Point defects in crystals that contain tellurium, substitution energy and distance to the site's neighbours

The substitution energy and distance to the site's neighbours in this table come from MACE-MPA-0 calculations in MACE 0.3.16 and cover 11 point defects in crystals that contain tellurium.

| crystal | crystal structure | defect | substitution energy (eV) | mean distance to neighbours (Å) |
|---|---|---|---|---|
| KFeTe2 | C2/c | Ni-doped, +3% biaxial strain in the (010) plane, cell of 32 atoms | -0.07 | 2.4897 |
| MgTe | Cmc2_1 | As-doped, +1.5% biaxial strain in the (10-10) plane, cell of 32 atoms | 0.93 | 2.5635 |
| Zn4BeTe2Se3 | Imm2 | Ga-doped, cell of 30 atoms | 0.62 | 2.5794 |
| Hg2TeSe | P3m1 | Zn-doped, cell of 36 atoms | -0.74 | 2.6411 |
| InCuTe2 | I-42d | Zn-doped, cell of 32 atoms | -0.06 | 2.7010 |
| Cd3Hg3Te4Se2 | Cm | Ag-doped, cell of 24 atoms | 0.09 | 2.7687 |
| ZnTe | wurtzite | Ag-doped, cell of 36 atoms | 1.03 | 2.7819 |
| Cd5HgTe5S | P3m1 | Sb-doped, cell of 36 atoms | 1.17 | 2.8250 |
| Cd4TeSe3 | P4/mmm | Bi-doped, cell of 32 atoms | 0.91 | 2.9962 |
| AgInTe2 | R-3m | Mg-doped, cell of 28 atoms | -0.65 | 3.0230 |
| Bi3SbTe6 | – | Mg-doped, sheet, cell of 20 atoms | -0.72 | 3.0326 |

Of all entries, Mg-doped Bi3SbTe6 has the largest distance to the site's neighbours, at 3.0326 Å, and Ni-doped KFeTe2 has the smallest, at 2.4897 Å. I looked for a link between distance to the site's neighbours and substitution energy here and did not find a clear one. Ag-doped Cd3Hg3Te4Se2 and Ag-doped ZnTe are close in distance to the site's neighbours, at 2.7687 Å and 2.7819 Å, yet their substitution energies are 0.09 eV and 1.03 eV. Defect energies are for neutral defects, with atoms exchanged with the pure elements.